Using LDA in VASP, we calculated the substitution energy and density of states near the Fermi level of 7 point defects in crystals that contain iridium, and the results are listed below.

| crystal | crystal structure | defect | substitution energy (eV) | DOS within 0.4 eV of the Fermi level (states/eV per atom) |
|---|---|---|---|---|
| Al6CuIrMo | I4mm | Au-doped, cell of 36 atoms | -0.8 | 0.45 |
| InIrBi | half-Heusler | Sb-doped, cell of 24 atoms | -0.5 | 0.47 |
| CoPdIr2Si8 | Cmmm | Fe-doped, cell of 24 atoms | 0.4 | 0.33 |
| AlCu6Ir | R-3m | Sn-doped, cell of 32 atoms | 1.0 | 0.49 |
| V3Ir | Pm-3n | Fe-doped, cell of 32 atoms | 1.0 | 0.79 |
| Al3Rh2Ir | Cmmm | Sn-doped, cell of 24 atoms | 2.3 | 0.36 |
| Ba2IrO4 | I4/mmm | N-doped, cell of 35 atoms | 4.1 | 0.47 |

There is no obvious link between density of states near the Fermi level and substitution energy among these crystals. The table spans density of states near the Fermi level values from 0.33 states/eV per atom for Fe-doped CoPdIr2Si8 up to 0.79 states/eV per atom for Fe-doped V3Ir.

These are neutral defects, and each energy assumes atoms are exchanged with the pure elements.